**Calculated surface energy and mean nearest-neighbour distance for films that contain fluorine**

The 16 films that contain fluorine in this table are compared by surface energy and mean nearest-neighbour distance. The calculations used SevenNet-0 and were run in SevenNet 0.13.0.

```json
[
  {"crystal": "BaSrI2F2(010)", "crystal structure": "P2_1/m", "film": "6.8 Å", "surface energy (J/m²)": 0.261, "mean nearest-neighbour distance (Å)": 2.679},
  {"crystal": "PbF2(111)", "crystal structure": "fluorite", "film": "10.4 Å", "surface energy (J/m²)": 0.223, "mean nearest-neighbour distance (Å)": 2.516},
  {"crystal": "Na2ClF(110)", "crystal structure": "P4/mmm", "film": "5.3 Å", "surface energy (J/m²)": 0.106, "mean nearest-neighbour distance (Å)": 2.431},
  {"crystal": "LaOF(11-20)", "crystal structure": "R-3m", "film": "6.0 Å", "surface energy (J/m²)": 0.810, "mean nearest-neighbour distance (Å)": 2.378},
  {"crystal": "Na3Ag2F5(010)", "crystal structure": "Immm", "film": "7.3 Å", "surface energy (J/m²)": 0.249, "mean nearest-neighbour distance (Å)": 2.367},
  {"crystal": "Ca2PbF6(10-10)", "crystal structure": "P-3m1", "film": "10.4 Å", "surface energy (J/m²)": 0.567, "mean nearest-neighbour distance (Å)": 2.300},
  {"crystal": "CsBiF6(11-20)", "crystal structure": "R-3", "film": "8.2 Å", "surface energy (J/m²)": 0.055, "mean nearest-neighbour distance (Å)": 2.168},
  {"crystal": "NaInF4(11-20)", "crystal structure": "R-3m", "film": "5.8 Å", "surface energy (J/m²)": 0.217, "mean nearest-neighbour distance (Å)": 2.120},
  {"crystal": "MgZnF4(100)", "crystal structure": "Cmmm", "film": "13.4 Å", "surface energy (J/m²)": 0.437, "mean nearest-neighbour distance (Å)": 2.002},
  {"crystal": "ZnF2(001)", "crystal structure": "rutile", "film": "7.8 Å", "surface energy (J/m²)": 0.668, "mean nearest-neighbour distance (Å)": 1.969},
  {"crystal": "MgZnNF(11-20)", "crystal structure": "P-6m2", "film": "7.0 Å", "surface energy (J/m²)": 0.631, "mean nearest-neighbour distance (Å)": 1.944},
  {"crystal": "Li2AgF6(100)", "crystal structure": "P4_2/mnm", "film": "4.7 Å", "surface energy (J/m²)": 0.285, "mean nearest-neighbour distance (Å)": 1.941},
  {"crystal": "K2SiF6(110)", "crystal structure": "Fm-3m", "film": "5.8 Å", "surface energy (J/m²)": 0.175, "mean nearest-neighbour distance (Å)": 1.936},
  {"crystal": "RbSrCO3F(11-20)", "crystal structure": "P-6m2", "film": "10.5 Å", "surface energy (J/m²)": 0.423, "mean nearest-neighbour distance (Å)": 1.857},
  {"crystal": "KCaCO3F(11-20)", "crystal structure": "P-6m2", "film": "7.7 Å", "surface energy (J/m²)": 0.458, "mean nearest-neighbour distance (Å)": 1.785},
  {"crystal": "LiAlF4(110)", "crystal structure": "P-43m", "film": "8.8 Å", "surface energy (J/m²)": 0.267, "mean nearest-neighbour distance (Å)": 1.731}
]
```

BaSrI2F2(010) has the largest mean nearest-neighbour distance in the table (2.679 Å). The smallest mean nearest-neighbour distance is found for LiAlF4(110) (1.731 Å). In this set of crystals, surface energy and mean nearest-neighbour distance appear to be unrelated.